In this example, GPAW 26.7.0 and LDA were used to calculate the effective electron mass, effective hole mass, volume per atom and Poisson's ratio for 15 crystals that contain germanium, and the results are collected in the table below.

```
crystal	electron mass (mₑ)	hole mass (mₑ)	volume per atom (Å³)	Poisson's ratio
GeSiC2 (P-4m2)	0.3	0.425	10.95	0.1862
HfPdGe (half-Heusler)	0.6	0.459	18.13	0.3272
ZrPtGe (half-Heusler)	1.1	0.404	18.74	0.3224
HfGeO4 (Cmmm)	0.4	1.630	10.74	0.2920
HfNiGe (half-Heusler)	0.6	0.546	15.73	0.2645
ZrHfGe2O8 (I-4)	0.8	3.378	10.08	0.3247
SrAlGeH (P3m1)	0.2	0.454	18.21	0.1878
ZrGeO4 (Cmmm)	0.4	1.655	10.82	0.2934
GeC (zinc blende)	0.3	0.348	11.72	0.1907
TiNiGe (half-Heusler)	0.9	0.884	14.16	0.2674
HfGeO4 (I-4m2)	0.5	3.786	12.03	0.3617
TiPdGe (half-Heusler)	1.1	0.819	16.53	0.3393
SiGe (wurtzite)	0.3	0.173	20.91	0.2227
Mg2SiGeO6 (R3)	0.4	2.076	9.08	0.2566
MgZnGe2O6 (R3)	0.3	2.067	9.56	0.3066
```

One trend stands out: when the effective electron mass is larger, the Poisson's ratio is in most cases higher too. Looking closely, ZrPtGe and HfGeO4 (I-4m2) do not fit the pattern. The effective electron mass is 1.1 mₑ for ZrPtGe and 0.5 mₑ for HfGeO4 (I-4m2), while the Poisson's ratio is 0.3224 for ZrPtGe and 0.3617 for HfGeO4 (I-4m2), so the Poisson's ratio of ZrPtGe is lower. The highest Poisson's ratio belongs to HfGeO4 (I-4m2), at 0.3617. At the other end sits GeSiC2, whose Poisson's ratio of 0.1862 is the lowest in the table. On average, the Poisson's ratio is 0.2218 for the 3 crystals that contain silicon and 0.2898 for the remaining ones.

Keep in mind that volumes from LDA usually come out slightly smaller than measured, which makes the densities slightly too high.